We start from a table of 9 point defects in crystals that contain tantalum. The columns give the defect formation energy, maximum shift of a host atom and outward shift of the neighbours, which were obtained from PBE calculations run in the unnamed code.

```
crystal	crystal structure	defect	defect formation energy (eV)	max. shift of a host atom (Å)	mean outward shift of neighbours (Å)
Ta2O2F3	C2/c	F vacancy (site 1 of 2), cell of 27 atoms	5.9	0.08	0.02
Na2TaNbO6	R3	O vacancy (site 2 of 2), cell of 39 atoms	5.7	0.39	0.09
Ba2ScTaO6	P4/mmm	O vacancy (next to 2 Sc), cell of 29 atoms	5.4	0.19	0.09
TaNb2P3	P-6m2	P vacancy (next to 3 Nb and 3 Ta), cell of 23 atoms	4.2	0.05	0.01
TaSiAs	P4/nmm	Si-on-Ta antisite, cell of 24 atoms	4.0	0.10	0.01
ZrTaIr2Si2	Pmn2_1	Zr vacancy, cell of 23 atoms	4.0	0.21	-0.05
Ta2CN	P3m1	Ta vacancy (next to 3 C and 1 N), cell of 35 atoms	3.3	0.41	0.12
TaSiC2	P6_3mc	Si-on-C antisite (3-fold site), cell of 32 atoms	1.7	0.80	0.14
TaNbC	C2/m	Ta-on-Nb antisite, +1.5% biaxial strain in the (11-20) plane, cell of 24 atoms	-0.2	0.01	-0.01
```

The maximum shift of a host atom ranges from 0.01 Å for the Ta-on-Nb antisite in TaNbC up to 0.80 Å for the Si-on-C antisite in TaSiC2. Comparing the columns, crystals with a larger maximum shift of a host atom mostly have a larger outward shift of the neighbours as well. Compare the Zr vacancy in ZrTaIr2Si2 and the F vacancy in Ta2O2F3. The Zr vacancy in ZrTaIr2Si2 has the larger maximum shift of a host atom, 0.21 Å against 0.08 Å. But its outward shift of the neighbours, −0.05 Å, is smaller than the 0.02 Å of the F vacancy in Ta2O2F3. Splitting the table helps here. The 3 crystals that contain carbon average 0.41 Å in maximum shift of a host atom, while the rest average 0.17 Å. We treat the defects as neutral and take the energies for atoms exchanged with the pure elements.